### Mean nearest-neighbour distance and density computed for crystals of four elements

Here are 11 crystals of four elements with their mean nearest-neighbour distance and density. The values were calculated with r2SCAN, using the unnamed plane-wave code. I should add that the mean atomic mass was not calculated in the runs. You get it from the formula alone.

```
crystal,structure,mean nearest-neighbour distance (Å),density (g/cm³),mean atomic mass (u)
SrSn2PbO6,Pmn2_1,2.15,7.797,62.82
Al2In3Sb4As,Imm2,2.69,5.092,96.04
LiIn2CuSe4,I-4,2.49,5.047,77.00
ZnHgPbTe3,Imm2,2.81,6.472,142.66
SrSc2TiO6,P4/mmm,2.12,4.266,32.14
LaFe2BiO6,R3,2.05,7.429,55.56
K2NbRuO6,Fm-3m,2.11,5.038,36.82
ZrHf2TiN4,P4mm,2.19,10.152,69.01
Nb2WCN2,Amm2,2.20,10.512,68.28
La3Ti2AlO9,P4/mmm,2.08,6.434,45.56
TiMoCN,P4mm,2.12,7.046,42.46
```

The mean nearest-neighbour distance ranges from 2.05 Å for LaFe2BiO6 up to 2.81 Å for ZnHgPbTe3. There is a tendency for a larger mean nearest-neighbour distance to go with a higher mean atomic mass. It is a tendency, not a strict rule. Compare SrSc2TiO6 with LaFe2BiO6: the mean nearest-neighbour distance is 2.12 Å for SrSc2TiO6 and 2.05 Å for LaFe2BiO6, so SrSc2TiO6 has the larger mean nearest-neighbour distance. Even so, its mean atomic mass of 32.14 u is lower than the 55.56 u of LaFe2BiO6.